For this screening we calculated the mean nearest-neighbour distances of 13 crystals that contain titanium using optB88-vdW as implemented in CP2K 2026.2, and the results are collected in the table. The mean atomic mass listed for each crystal is fixed by its formula and is not an outcome of the calculations.

\begin{tabular}{lrr}
\hline
crystal & mean nearest-neighbour distance (Å) & mean atomic mass (u) \\
\hline
TiSi2O6 (C222) & 1.65 & 22 \\
Ti3GeO8 (C222) & 1.93 & 29 \\
ZrTiO4 (P2\_12\_12) & 1.97 & 34 \\
KLaTi2O6 (P4/mmm) & 2.12 & 37 \\
ZrHf3Ti2N6 (C2/m) & 2.18 & 67 \\
Hf3Ti2TaN6 (C2/m) & 2.19 & 75 \\
Ba2TiPbO6 (Fm-3m) & 2.20 & 63 \\
TiW2MoS8 (P3m1) & 2.43 & 64 \\
TiNbSeS3 (P3m1) & 2.50 & 53 \\
Ti6VW3Si6 (P312) & 2.54 & 66 \\
TiWTe2S2 (P-6m2) & 2.62 & 92 \\
ZrHfTi2Se8 (P2/m) & 2.64 & 83 \\
Ti2Rh (I4/mcm) & 2.64 & 66 \\
\hline
\end{tabular}

There is a general tendency for a higher mean atomic mass to come with a larger mean nearest-neighbour distance, with some exceptions. An exception to this trend shows up with TiNbSeS3 and ZrHf3Ti2N6. Although TiNbSeS3 has the larger mean nearest-neighbour distance of the two (2.50 Å against 2.18 Å), its mean atomic mass is lower, at 53 u against 67 u. The calculations cover every crystal listed, but they don't show whether each one can be made, and some exist only on paper so far.